In-plane Young's modulus, electron affinity and ionisation energy of sheets that contain sulfur

8 sheets that contain sulfur listed. Their in-plane Young's modulus, electron affinity and ionisation energy were calculated with rev-vdW-DF2, run in CP2K.

```
crystal,in-plane Young's modulus (N/m),electron affinity (eV),ionisation energy (eV)
MgAl2S4,114.11,3.257,5.3
TiS2,53.06,6.196,6.9
SnSeS,60.95,5.572,6.3
ZnAl2S4,119.91,3.515,5.1
PbS,50.32,2.821,4.6
ZrSeS,70.86,5.313,6.0
SnS,28.62,3.142,4.8
HfSeS,76.54,5.170,6.0
```

Checked electron affinity against in-plane Young's modulus. No clear relation in this set. For in-plane Young's modulus, ZnAl2S4 is at the top with 119.91 N/m and SnS at the bottom with 28.62 N/m.